Calculated shear modulus and band gap for crystals of four elements

Below are 15 crystals of four elements. Their shear modulus and band gap come from r2SCAN+rVV10 calculations carried out in VASP. Only the mean atomic mass is taken from the formula. The other values are calculated.

| crystal | structure | mean atomic mass (u) | shear modulus (GPa) | band gap (eV) |
|---|---|---|---|---|
| Hf4TeSe6S | P3m1 | 112.3 | 23.0 | 0.66 |
| CdHgSeS | Pmm2 | 106.0 | 13.7 | 0.29 |
| AlGaTl2Se4 | I-42m | 102.7 | 17.3 | 0.80 |
| PtSnSe2S2 | P3m1 | 89.3 | 25.0 | 0.58 |
| HfSnSe2S2 | P2/m | 86.5 | 19.9 | 0.00 |
| Y6AlGaC2 | Fm-3m | 65.4 | 71.4 | 0.00 |
| Al2In2SbP3 | Pm | 62.3 | 35.7 | 0.36 |
| Al2In2AsP3 | Pm | 56.4 | 39.6 | 1.28 |
| SrTi2PbO6 | Fm-3m | 48.7 | 114.0 | 2.34 |
| BaScO2F | P4/mmm | 46.7 | 82.2 | 3.65 |
| BaSrTi2O6 | Fm-3m | 41.7 | 123.1 | 2.23 |
| Sc2GaInN4 | Cmmm | 41.3 | 135.2 | 0.98 |
| YAlGa2N4 | P2/m | 38.9 | 111.5 | 1.43 |
| Sc2AlInN4 | Cmmm | 36.0 | 151.3 | 1.31 |
| YSc2AlN4 | P2/m | 32.7 | 140.1 | 0.66 |

Among these crystals, CdHgSeS has the lowest shear modulus, 13.7 GPa, while that of Sc2AlInN4 is highest, 151.3 GPa. Crystals with a higher shear modulus mostly have a lower mean atomic mass. For Hf4TeSe6S and AlGaTl2Se4, the shear modulus is 23.0 GPa and 17.3 GPa, and the mean atomic mass is 112.3 u and 102.7 u. Here the crystal with the higher shear modulus has the higher mean atomic mass, against the tendency. A mean shear modulus of 134.5 GPa holds for the 4 crystals that contain nitrogen, against 51.4 GPa for the rest.

Calculations of this kind do not show whether all of these crystals can be made. Some of them exist only on paper.